Crystals that contain silicon, calculated Debye temperature, shear modulus, longitudinal speed of sound and isotopically pure lattice thermal conductivity at 300 K

The Debye temperature, shear modulus, longitudinal speed of sound and isotopically pure lattice thermal conductivity at 300 K of 14 crystals that contain silicon in this table come from PBEsol calculations in Quantum ESPRESSO 7.5.

| crystal | structure | elastic Debye temperature (K) | shear modulus (GPa) | longitudinal speed of sound (km/s) | lattice thermal conductivity at 300 K, single isotopes (W/(m K)) |
|---|---|---|---|---|---|
| ZnSiN2 | R-3m | 752.5 | 126.9 | 8.45 | 12.7 |
| TiSi2C3 | I-4m2 | 724.2 | 81.8 | 9.44 | 112.3 |
| Sr2Si | antifluorite | 241.4 | 18.2 | 4.18 | 5.4 |
| SiO2 | I4_1/amd | 1029.1 | 156.2 | 10.76 | 84.8 |
| SiGeO4 | Cmmm | 902.4 | 166.1 | 9.56 | 50.0 |
| SiC | P6_3mc | 1143.5 | 186.0 | 12.09 | 411.6 |
| CaSiO3 | R-3c | 489.6 | 35.0 | 6.60 | 5.1 |
| ZrSiC2 | P3m1 | 484.8 | 52.8 | 7.21 | 39.1 |
| SiC | wurtzite | 1139.0 | 184.4 | 12.05 | 552.5 |
| SiC | zinc blende | 1146.7 | 187.2 | 12.10 | 541.1 |
| SiO2 | rutile | 1165.7 | 209.9 | 11.63 | 81.7 |
| CaLi2SiO4 | I-42m | 661.7 | 55.9 | 7.62 | 7.2 |
| GeSiC2 | R3m | 834.8 | 148.4 | 9.20 | 234.5 |
| TiSiO4 | I-4m2 | 763.7 | 94.4 | 9.45 | 22.1 |

Isotopically pure lattice thermal conductivity at 300 K ranges from 5.1 W/(m K) for CaSiO3 to 552.5 W/(m K) for SiC (wurtzite). Where the isotopically pure lattice thermal conductivity at 300 K is higher, the longitudinal speed of sound is usually higher too. The trend fails for GeSiC2 against SiGeO4. Isotopically pure lattice thermal conductivity at 300 K: 234.5 W/(m K) and 50.0 W/(m K). Longitudinal speed of sound: 9.20 km/s and 9.56 km/s. So GeSiC2 has the higher isotopically pure lattice thermal conductivity at 300 K, yet its longitudinal speed of sound is lower. Averaged over the 6 crystals that contain carbon, the isotopically pure lattice thermal conductivity at 300 K is 315.2 W/(m K). The remaining crystals average 33.6 W/(m K).